For 13 crystals of space group P4mm we calculated the maximum atomic spin moment and density of states near the Fermi level with PBE in FLEUR, and the table collects the results. The geometry of each crystal comes from an earlier relaxation with PBEsol. The mean atomic mass is just the formula's atomic masses averaged, so it is not an output of the calculations.

```json
[
  {"crystal": "LaSmSb2Te2", "mean atomic mass (u)": 131.33, "max. spin moment of an atom (μB)": 5.468, "DOS within 0.2 eV of the Fermi level (states/eV per atom)": 1.29},
  {"crystal": "FeCo2Ni2Pt3", "mean atomic mass (u)": 109.54, "max. spin moment of an atom (μB)": 2.764, "DOS within 0.2 eV of the Fermi level (states/eV per atom)": 1.22},
  {"crystal": "CoPtRhRu", "mean atomic mass (u)": 114.50, "max. spin moment of an atom (μB)": 1.334, "DOS within 0.2 eV of the Fermi level (states/eV per atom)": 1.20},
  {"crystal": "Mn3Ru3Sn2", "mean atomic mass (u)": 88.18, "max. spin moment of an atom (μB)": 2.796, "DOS within 0.2 eV of the Fermi level (states/eV per atom)": 0.99},
  {"crystal": "CoCuPtRu", "mean atomic mass (u)": 104.66, "max. spin moment of an atom (μB)": 0.000, "DOS within 0.2 eV of the Fermi level (states/eV per atom)": 0.91},
  {"crystal": "Fe3Ni3Pt2", "mean atomic mass (u)": 91.72, "max. spin moment of an atom (μB)": 2.877, "DOS within 0.2 eV of the Fermi level (states/eV per atom)": 0.85},
  {"crystal": "AlFeCoNi", "mean atomic mass (u)": 50.11, "max. spin moment of an atom (μB)": 2.780, "DOS within 0.2 eV of the Fermi level (states/eV per atom)": 0.85},
  {"crystal": "Fe2Co3Pt3", "mean atomic mass (u)": 109.22, "max. spin moment of an atom (μB)": 2.892, "DOS within 0.2 eV of the Fermi level (states/eV per atom)": 0.78},
  {"crystal": "Fe2Co3Ag3", "mean atomic mass (u)": 76.51, "max. spin moment of an atom (μB)": 2.866, "DOS within 0.2 eV of the Fermi level (states/eV per atom)": 0.77},
  {"crystal": "Fe2Co3Pd3", "mean atomic mass (u)": 75.97, "max. spin moment of an atom (μB)": 2.954, "DOS within 0.2 eV of the Fermi level (states/eV per atom)": 0.75},
  {"crystal": "MnFeNiPd", "mean atomic mass (u)": 68.97, "max. spin moment of an atom (μB)": 3.391, "DOS within 0.2 eV of the Fermi level (states/eV per atom)": 0.68},
  {"crystal": "Mn3Fe3Sn2", "mean atomic mass (u)": 71.22, "max. spin moment of an atom (μB)": 2.233, "DOS within 0.2 eV of the Fermi level (states/eV per atom)": 0.67},
  {"crystal": "AlCoCu2", "mean atomic mass (u)": 53.25, "max. spin moment of an atom (μB)": 0.175, "DOS within 0.2 eV of the Fermi level (states/eV per atom)": 0.52}
]
```

As a rough pattern, crystals with a higher mean atomic mass also tend to have a higher density of states near the Fermi level, though not every pair follows it. Fe2Co3Pd3 and AlFeCoNi go against the trend. Fe2Co3Pd3 has the higher mean atomic mass of the two (75.97 u versus 50.11 u), but its density of states near the Fermi level of 0.75 states/eV per atom is lower than the 0.85 states/eV per atom we get for AlFeCoNi. Fe2Co3Pt3 and Mn3Ru3Sn2 break the pattern too. Fe2Co3Pt3 has the higher mean atomic mass of the two (109.22 u against 88.18 u), but its density of states near the Fermi level of 0.78 states/eV per atom is lower than the 0.99 states/eV per atom of Mn3Ru3Sn2.